The table below lists the formation energy, volume per atom and density of 20 crystals that contain oxygen, as calculated with SevenNet-0 in SevenNet. It should be kept in mind that the mean atomic mass follows from the composition and was not calculated.

| crystal | formation energy (eV/atom) | volume per atom (Å³) | density (g/cm³) | mean atomic mass (u) |
|---|---|---|---|---|
| Li4MgZnSiGeO8 (Pm) | -2.2673 | 10.9 | 3.302 | 21.63 |
| MgZnO2 (P-4m2) | -2.0564 | 12.4 | 4.080 | 30.42 |
| SrCaTi2O6 (Fm-3m) | -3.1522 | 12.0 | 4.414 | 31.94 |
| Al2CuO4 (spinel) | -2.3189 | 9.7 | 4.434 | 25.93 |
| SrCaTi2O6 (I-42m) | -3.1704 | 11.9 | 4.465 | 31.94 |
| NaCuO (half-Heusler) | -0.4986 | 12.6 | 4.491 | 34.18 |
| Ti3SiO8 (R-3) | -2.7703 | 9.1 | 4.563 | 24.97 |
| CaSnO3 (R-3) | -2.3102 | 13.9 | 4.955 | 41.36 |
| TiSi2SnO8 (Immm) | -2.4115 | 9.7 | 4.989 | 29.23 |
| CuBiC2O6 (R-3) | -1.2031 | 11.6 | 5.606 | 39.25 |
| AlInO3 (R3) | -2.1889 | 11.2 | 5.629 | 37.96 |
| YTaO4 (I-4m2) | -3.2299 | 15.2 | 6.098 | 55.64 |
| GaInO3 (R-3) | -1.7021 | 11.6 | 6.660 | 46.51 |
| Hf2GeSnO8 (Cm) | -2.5528 | 13.9 | 6.731 | 56.36 |
| Zr2NO (R-3m) | -1.9772 | 12.3 | 7.187 | 53.11 |
| Ag6BrClO2 (P4/mmm) | -0.2275 | 18.1 | 7.279 | 79.46 |
| LaTaO4 (P2_1/c) | -3.2972 | 14.0 | 7.601 | 63.98 |
| La2PtSnO6 (R-3) | -2.1697 | 13.9 | 8.191 | 68.76 |
| AlBiO3 (Imma) | -2.1035 | 11.0 | 8.542 | 56.79 |
| Hf3SiO8 (I-42m) | -3.3497 | 10.7 | 8.965 | 57.63 |

- The data indicate that mean atomic mass and density tend to increase together. A higher mean atomic mass is mostly accompanied by a higher density.
- The tendency is not followed by SrCaTi2O6 (Fm-3m) and Ti3SiO8. Here SrCaTi2O6 (Fm-3m) has the higher mean atomic mass, 31.94 u compared with 24.97 u, while its density of 4.414 g/cm³ is lower than the value of 4.563 g/cm³ for Ti3SiO8.
- The atoms of SrCaTi2O6 (Fm-3m) take up more room than those of Ti3SiO8, at 12.0 Å³ per atom compared with 9.1 Å³. This is why SrCaTi2O6 (Fm-3m) is the less dense of the two even though its atoms are heavier.
- A mean density of 4.608 g/cm³ is obtained for the 4 crystals that contain titanium, against 6.234 g/cm³ for all others.
- Of the crystals in the table, Hf3SiO8 has the highest density, at 8.965 g/cm³, and Li4MgZnSiGeO8 has the lowest, at 3.302 g/cm³.